Films with (001) faces that contain oxygen and their mean nearest-neighbour distance, minimum direct gap and electron affinity

The table lists 10 films with (001) faces that contain oxygen together with their mean nearest-neighbour distance, minimum direct gap and electron affinity, as calculated with LDA in SIESTA 5.4.2.

| crystal | crystal structure | film | mean nearest-neighbour distance (Å) | minimum direct gap (eV) | electron affinity (eV) |
|---|---|---|---|---|---|
| HfSO(001) | P2_13 | 8.4 Å | 2.1248 | 2.356 | 3.18 |
| Mg2ZnCdO4(001) | – | 12 Å, Cd at the surface | 2.0912 | 0.770 | 4.12 |
| MgO(001) | rock salt | 8.5 Å | 2.0849 | 4.005 | 1.34 |
| MgZnO2(001) | – | 12 Å, Zn at the surface | 2.0431 | 1.377 | 4.42 |
| SnO2(001) | rutile | 6.4 Å | 1.9971 | 0.629 | 6.46 |
| HfO2(001) | – | 8 Å, Hf at the surface | 1.9822 | 3.218 | 2.18 |
| NbInO4(001) | P2/c | 10.3 Å | 1.9291 | 2.499 | 4.39 |
| SrWO4(001) | I4_1/a | 11.8 Å | 1.9064 | 4.116 | 3.05 |
| ZrTiO4(001) | I4_1/a | 10.4 Å | 1.8749 | 3.134 | 4.37 |
| TiO2(001) | Pbcn | 7.3 Å | 1.8430 | 2.131 | 4.68 |

SrWO4(001) comes out on top for minimum direct gap with 4.116 eV, while SnO2(001) sits at the bottom with 0.629 eV. As a rough rule here, the larger the electron affinity, the smaller the minimum direct gap.

NbInO4(001) and Mg2ZnCdO4(001) go against this. The electron affinity of NbInO4(001) is larger (4.39 eV versus 4.12 eV), but its minimum direct gap, 2.499 eV, is larger than the 0.770 eV of Mg2ZnCdO4(001). With an electron affinity of 4.42 eV for MgZnO2(001) and 4.37 eV for ZrTiO4(001), the two are close, yet the minimum direct gap is 1.377 eV for MgZnO2(001) and 3.134 eV for ZrTiO4(001).